Calculated density of states near the Fermi level and surface energy for films with (001) faces that contain silicon

For 11 films with (001) faces that contain silicon I give here the density of states near the Fermi level and surface energy. The values come from my own calculations with r2SCAN, run in the unnamed code.

```
crystal           crystal structure    film  DOS within 0.2 eV of the Fermi level (states/eV per atom)  surface energy (J/m²)
TiSi(001)                      Pnma  12.4 Å                                                      0.727                    2.6
Ta2NbSi2Ge4(001)               C222  13.4 Å                                                      0.648                    1.9
TiSiGe(001)                    C2/c   4.3 Å                                                      0.550                    1.6
W2MoSi6(001)                   C2/m   4.5 Å                                                      0.507                    2.6
PtSi(001)                      Pnma   6.0 Å                                                      0.486                    1.6
Ti2MoSi6(001)                  C222  19.4 Å                                                      0.485                    2.1
NiPdSiGe(001)                  P2_1  11.1 Å                                                      0.444                    1.0
NiSi(001)                      Pnma  11.0 Å                                                      0.358                    2.1
CoIrSiGe(001)                  P2_1   4.7 Å                                                      0.338                    1.4
Si2C(001)                     Fd-3m  10.1 Å                                                      0.234                    0.6
Mg2ZnSi2(001)                  P2/c  13.3 Å                                                      0.114                    0.8
```

No crystal here exceeds the density of states near the Fermi level of TiSi(001), which is 0.727 states/eV per atom, and none falls below that of Mg2ZnSi2(001), which is 0.114 states/eV per atom. A higher surface energy mostly goes with a higher density of states near the Fermi level in this table.

Ti2MoSi6(001) has a higher surface energy than TiSiGe(001) (2.1 J/m² against 1.6 J/m²), yet its density of states near the Fermi level is lower: 0.485 states/eV per atom against 0.550 states/eV per atom. NiSi(001) and PtSi(001) depart from the tendency as well. Although NiSi(001) has the higher surface energy of the two (2.1 J/m² versus 1.6 J/m²), its density of states near the Fermi level (0.358 states/eV per atom) is lower than that of PtSi(001) (0.486 states/eV per atom).